**Calculated effective electron mass and minimum direct gap of crystals that contain selenium**

This table covers 12 crystals that contain selenium. For each, it gives the effective electron mass and minimum direct gap. We calculated them with LDA in GPAW 26.7.0. These calculations start from structures relaxed beforehand with r2SCAN.

```
crystal            electron mass (mₑ)  minimum direct gap (eV)
Zn3HgSe2S2 (Pmm2)               0.068                     0.51
ZnCd3Se4 (Pm)                   0.044                     0.38
Zn2CdSe3 (Cmc2_1)               0.070                     0.81
Mg3HgSe2S2 (Cm)                 0.139                     1.13
Sn2SeO3 (R-3m)                  0.266                     1.58
Zn3Te2Se (Imm2)                 0.071                     0.83
MgZnSeS (P3m1)                  0.164                     1.60
ZnCd5SeS5 (P2)                  0.092                     0.83
Be3HgSe2S2 (Pmm2)               0.236                     1.39
Tl3BiSe3 (R3m)                  0.365                     0.88
LuAlGa2Se6 (R3)                 0.081                     0.40
LiInSe2 (I-42d)                 0.195                     1.45
```

There is a trend between the minimum direct gap and the effective electron mass. Crystals with a larger minimum direct gap mostly show a larger effective electron mass. MgZnSeS and Tl3BiSe3 break the pattern. The minimum direct gap is 1.60 eV for MgZnSeS and 0.88 eV for Tl3BiSe3. The effective electron mass is 0.164 mₑ for MgZnSeS and 0.365 mₑ for Tl3BiSe3, so that of MgZnSeS is smaller. This is not the only exception. For Zn2CdSe3 and LuAlGa2Se6, the minimum direct gap is 0.81 eV and 0.40 eV, so Zn2CdSe3 has the larger minimum direct gap. The effective electron mass is 0.070 mₑ for Zn2CdSe3 and 0.081 mₑ for LuAlGa2Se6, so the effective electron mass of Zn2CdSe3 is smaller. The 3 crystals that contain cadmium have a mean minimum direct gap of 0.67 eV. The others have a mean of 1.09 eV. MgZnSeS has the largest minimum direct gap in the table, 1.60 eV. ZnCd3Se4 has the smallest, 0.38 eV.

Whether every crystal here can be made is not shown by these calculations. Some have only been described on paper.